**Single layers: electron affinity, ionisation energy and band gap**

Below are the electron affinity, ionisation energy and band gap for 11 single layers. I computed every value with LAK in VASP 6.6.1. I used structures relaxed beforehand with r2SCAN+D3(BJ).

```
crystal     electron affinity (eV)  ionisation energy (eV)  band gap (eV)
Sb4Te5Se                       4.0                    4.83           0.81
ZrPtSn2Se8                     5.3                    6.13           0.82
Sb2Te2Se                       4.1                    5.04           0.92
ZrHf4Se10                      4.9                    5.96           1.08
ZrSeS                          5.2                    6.28           1.09
MoS2                           4.3                    6.16           1.82
HfS2                           4.9                    6.86           1.92
BiIO                           4.5                    6.57           2.11
SiP                            3.7                    6.16           2.44
GaSe                           3.2                    6.11           2.93
InBr3                          3.8                    7.73           3.89
```

The ionisation energy of InBr3, 7.73 eV, is the highest ionisation energy here, while that of Sb4Te5Se, 4.83 eV, is the lowest ionisation energy. On the whole the ionisation energy goes up with the band gap, with some exceptions. I note GaSe as an exception. Against ZrSeS, it has the larger band gap (2.93 eV against 1.09 eV), while its ionisation energy is lower (6.11 eV against 6.28 eV). Similar band gap, different ionisation energy: Sb4Te5Se has 0.81 eV and 4.83 eV, ZrPtSn2Se8 has 0.82 eV and 6.13 eV. Averaged over the 6 crystals that contain selenium, the ionisation energy is 5.72 eV. For the rest it is 6.70 eV.